For 10 point defects in crystals that contain carbon, we report the distance to the site's neighbours, change in volume per atom and density of states near the Fermi level as obtained from calculations with PBEsol, run in VASP 6.6.1.

| crystal | crystal structure | defect | mean distance to neighbours (Å) | change in volume (%) | DOS within 0.4 eV of the Fermi level (states/eV per atom) |
|---|---|---|---|---|---|
| Nb3CN2 | P-6m2 | Ti-doped, cell of 24 atoms | 2.188 | -0.79 | 0.46 |
| Si5GeC4 | Cm | 8.33% N | 1.926 | -0.73 | 0.13 |
| Mo2C | Pbcn | N-doped, cell of 24 atoms | 2.091 | -0.28 | 0.59 |
| Nb2CS | P6_3/mmc | N-doped, cell of 32 atoms | 2.174 | -0.20 | 0.47 |
| Nb2InC | P6_3/mmc | 12.5% Cd | 3.092 | 0.07 | 0.42 |
| ZrNb2C3 | P-3m1 | 16.7% O | 2.376 | 0.22 | 0.34 |
| Ta2VC3 | I4/mmm | 10% Sc | 2.218 | 0.36 | 0.40 |
| TaMoCN | P3m1 | 12.5% B | 2.235 | 0.60 | 0.35 |
| Ti5Al2C3 | R-3m | 16.7% In | 2.992 | 1.11 | 0.35 |
| Nb2C | Pnma | P-doped, cell of 24 atoms | 2.339 | 3.05 | 0.46 |

The density of states near the Fermi level ranges from 0.13 states/eV per atom for Si5GeC4 with 8.33% N up to 0.59 states/eV per atom for N-doped Mo2C. The densities of states near the Fermi level do not follow the distances to the site's neighbours in any clear way across this set.